## Computed band gaps for crystals of space group I-42d

This table contains band gaps of 7 crystals of space group I-42d, computed at the r2SCAN level with VASP 6.6.1. Structural relaxation had been carried out separately, with PBE, prior to these calculations. The mean atomic mass is derived from the chemical formula rather than from the calculations.

```
crystal	mean atomic mass (u)	band gap (eV)
HfS2	80.9	2.760
HgCl2	90.5	2.505
CdCl2	61.1	3.887
ScCuSe2	66.6	1.276
MgCl2	31.7	6.045
ZnCl2	45.4	4.712
ZnGeAs2	72.0	0.309
```

Where the mean atomic mass is higher, the band gap is usually smaller. One exception is given by HfS2 and ScCuSe2, with values of mean atomic mass of 80.9 u and 66.6 u and values of band gap of 2.760 eV and 1.276 eV. Here the crystal with the higher mean atomic mass, HfS2, has the larger band gap. The mean band gap is 4.287 eV for the 4 crystals that contain chlorine and 1.448 eV for all others. Of the listed crystals, MgCl2 has the largest band gap, at 6.045 eV, and ZnGeAs2 the smallest, at 0.309 eV. The band gap decreases steadily down the group in the series ZnCl2 4.712 eV, CdCl2 3.887 eV, HgCl2 2.505 eV, in which only one element is varied.